**Crystals that contain arsenic compared by volumes per atom**

Collected here are 11 crystals that contain arsenic together with their volumes per atom, as calculated in VASP 6.6.1 with LDA. The mean atomic mass listed here follows from the formula and is not an outcome of the calculations.

| crystal | mean atomic mass (u) | volume per atom (Å³) |
|---|---|---|
| Ga2In2SbAs3 (Pm) | 89.5 | 26.08 |
| Al4B4AsP3N4 (P-6m2) | 23.4 | 14.23 |
| Ga4SbAs2P (R3m) | 72.7 | 22.84 |
| Ge2As2Te5 (P-3m1) | 103.7 | 26.11 |
| GaAlAs2 (Pmn2_1) | 61.6 | 22.29 |
| Cr2As (P4/nmm) | 59.6 | 12.29 |
| BaFe2As2 (I4/mmm) | 79.8 | 18.56 |
| NaSn2As2 (R-3m) | 82.1 | 24.65 |
| MgIrAs2 (R3m) | 91.6 | 22.73 |
| GaAlAs2 (Pmc2_1) | 61.6 | 22.30 |
| Ga3AlAs4 (P-43m) | 67.0 | 22.21 |

The largest volume per atom belongs to Ge2As2Te5 (26.11 Å³) and the smallest to Cr2As (12.29 Å³). On the whole, the volume per atom is larger where the mean atomic mass is higher, although the rule is not strict. One exception is BaFe2As2, which has a higher mean atomic mass than GaAlAs2 (Pmc2_1) (79.8 u against 61.6 u) but a smaller volume per atom (18.56 Å³ against 22.30 Å³). MgIrAs2 and NaSn2As2 also go against the tendency. With 91.6 u for MgIrAs2 and 82.1 u for NaSn2As2, MgIrAs2 has the higher mean atomic mass, and yet its volume per atom of 22.73 Å³ is smaller than that of NaSn2As2 at 24.65 Å³.